Listed here are 13 point defects in crystals that contain oxygen with their gap between filled and empty levels, change in volume per atom and distance to the site's neighbours. All values were calculated with r2SCAN in VASP 6.6.1.

| crystal | crystal structure | defect | gap between filled and empty levels (eV) | change in volume (%) | mean distance to neighbours (Å) |
|---|---|---|---|---|---|
| Sc2SiGeO7 | Cm | 14.3% N | 1.401 | 2.22 | 1.73 |
| AlBO3 | R-3c | 16.7% P | 0.000 | 18.85 | 1.82 |
| TaVO5 | P4/nmm | Sn-doped, cell of 28 atoms | 0.000 | 1.95 | 1.92 |
| SrSnO3 | R-3 | Al-doped, cell of 30 atoms | 0.000 | -2.36 | 1.97 |
| HfGe3O8 | Cmmm | 6.25% N | 2.254 | 0.87 | 1.97 |
| Al2O3 | R-3c | Ga-doped, cell of 40 atoms | 6.716 | 0.91 | 1.98 |
| Ti2GaCuO6 | R3 | Co-doped, cell of 40 atoms | 0.627 | -0.21 | 2.11 |
| In2O3 | R-3c | Sn-doped, cell of 40 atoms | 0.000 | 0.60 | 2.11 |
| TiVO3 | R3c | Mn-doped, cell of 40 atoms | 0.436 | 0.52 | 2.13 |
| SiO2 | C2/c | P-doped, cell of 24 atoms | 1.607 | 11.06 | 2.17 |
| ZrO2 | Pca2_1 | 6.25% N | 1.688 | 0.68 | 2.17 |
| AlIn3O6 | R3 | Hg-doped, cell of 40 atoms | 0.000 | 0.75 | 2.33 |
| PbTiO3 | P4mm | Se-doped, cell of 30 atoms | 0.909 | 0.05 | 2.52 |

Between change in volume per atom and gap between filled and empty levels, the table shows no evident trend.